**Computed mean nearest-neighbour distance, density of states near the Fermi level and Fermi velocity for crystals that contain lithium**

We calculated the mean nearest-neighbour distance, density of states near the Fermi level and Fermi velocity of 16 crystals that contain lithium with WC in GPAW and list the results below. The mean atomic mass is independent of the calculations, being determined by the formula.

```
crystal  structure  mean atomic mass (u)  mean nearest-neighbour distance (Å)  DOS within 0.2 eV of the Fermi level (states/eV per atom)  mean Fermi velocity (×10⁵ m/s)
LiMg2Hg    Heusler                 64.03                                2.915                                                       0.25                          11.091
LiAl2Pt    Heusler                 64.00                                2.625                                                       0.24                          10.038
LiZn     CsCl type                 36.16                                2.644                                                       0.31                          10.515
LiHg     CsCl type                103.77                                2.846                                                       0.30                          12.058
LiInAg2    Heusler                 84.38                                2.821                                                       0.27                          12.599
LiMg        P4/mmm                 15.62                                2.969                                                       0.41                           9.117
LiAl2Ni    Heusler                 29.90                                2.535                                                       0.25                           9.333
LiMg2Zn    Heusler                 30.23                                2.847                                                       0.26                          10.879
LiMg2Pd    Heusler                 40.49                                2.788                                                       0.40                           8.320
LiAl2Pd    Heusler                 41.83                                2.628                                                       0.23                          10.711
LiAl2Rh    Heusler                 40.95                                2.602                                                       0.37                           8.130
LiSc2Co    Heusler                 38.95                                2.754                                                       0.66                           3.776
LiMg2Tl    Heusler                 64.98                                2.992                                                       0.28                           7.095
LiZn2Rh    Heusler                 60.15                                2.581                                                       0.31                           8.618
Li3La        Fm-3m                 39.93                                3.219                                                       1.23                           2.033
LiGa2Rh    Heusler                 62.32                                2.608                                                       0.39                           8.125
```

Crystals with a higher Fermi velocity tend to have a lower density of states near the Fermi level. Compared with LiAl2Pt, LiHg has a higher Fermi velocity (12.058 ×10⁵ m/s against 10.038 ×10⁵ m/s) but a higher density of states near the Fermi level (0.30 states/eV per atom against 0.24 states/eV per atom), contrary to the trend. The same irregularity appears for LiMg relative to LiMg2Tl: a higher Fermi velocity of 9.117 ×10⁵ m/s, compared with 7.095 ×10⁵ m/s, goes with a higher density of states near the Fermi level of 0.41 states/eV per atom, compared with 0.28 states/eV per atom.